Calculated density of states near the Fermi level, work function and mean nearest-neighbour distance for films that contain carbon

The table below lists the density of states near the Fermi level, work function and mean nearest-neighbour distance of 9 films that contain carbon, all calculated with PBE in Quantum ESPRESSO 7.5.

```
crystal          crystal structure                     film  DOS within 0.2 eV of the Fermi level (states/eV per atom)  work function (eV)  mean nearest-neighbour distance (Å)
WSiC2(11-20)                   R3m                    9.3 Å                                                       0.40                4.61                                 1.91
TiVC2(11-20)                  R-3m                    4.5 Å                                                       0.57                4.19                                 2.03
Nb2MoCN2(11-20)              P-6m2                    8.9 Å                                                       0.49                4.14                                 2.13
NbInC2(0001)                     –   9 Å, In at the surface                                                       0.18                3.61                                 2.16
Hf3TiC2N2(110)                P4mm                    9.1 Å                                                       0.18                3.03                                 2.16
Nb2C(10-10)                      –  11 Å, Nb at the surface                                                       0.69                3.24                                 2.16
ZrTa2C3(010)                  Immm                    4.6 Å                                                       0.38                3.09                                 2.18
ZrHf2CN2(001)               I4/mmm                    6.9 Å                                                       0.26                2.46                                 2.24
Zr2BC(10-10)                  R-3m                    3.9 Å                                                       0.37                3.51                                 2.28
```

Among the crystals in the table, Zr2BC(10-10) has the largest mean nearest-neighbour distance at 2.28 Å, and WSiC2(11-20) has the smallest at 1.91 Å. The mean nearest-neighbour distance mostly runs against the work function: when the work function is larger, the mean nearest-neighbour distance is usually smaller. One exception is Zr2BC(10-10). Its work function is larger than that of Hf3TiC2N2(110) (3.51 eV against 3.03 eV), yet its mean nearest-neighbour distance is larger (2.28 Å against 2.16 Å).